## Estimated Vickers hardness and Poisson's ratio of crystals that contain antimony

The table below lists the estimated Vickers hardness and Poisson's ratio of 15 crystals that contain antimony, all calculated with PBEsol in VASP 6.6.1.

```
crystal        structure  estimated Vickers hardness (GPa)  Poisson's ratio
AlGa2Sb2As          Imm2                                 5           0.2560
Al3Ga3Sb2As3P       P31m                                 6           0.2637
GaIn2Sb2As         I-4m2                                 4           0.2819
Al3GaInSb5           R3m                                 4           0.2724
GaIn2Sb2As          Imm2                                 4           0.2842
Ga4Sb2AsP          I-42m                                 6           0.2499
Al2GaBSb4           Pmm2                                 5           0.2743
Al5Sb4P             Imm2                                 5           0.2731
In4Sb3N            P-4m2                                 2           0.3650
AlIn3Sb4            Pmm2                                 3           0.2880
Al4SbAs2P             Pm                                 6           0.2719
Al3SbAsP          C222_1                                 5           0.2758
AlGa2In3Sb6         C222                                 4           0.2800
In3Sb2P             Imm2                                 4           0.2922
In4Sb3P            P-4m2                                 3           0.2935
```

The Poisson's ratio ranges from 0.2499 for Ga4Sb2AsP up to 0.3650 for In4Sb3N. If we compare two crystals, the one with the higher estimated Vickers hardness will in most cases have the lower Poisson's ratio. Al3SbAsP and Al3GaInSb5 go against the tendency. Although the estimated Vickers hardness of Al3SbAsP is higher (5 GPa versus 4 GPa), its Poisson's ratio is higher than that of Al3GaInSb5 (0.2758 versus 0.2724). If we take the 8 crystals that contain indium, their Poisson's ratio averages 0.2946. For the rest of the table the average is 0.2664.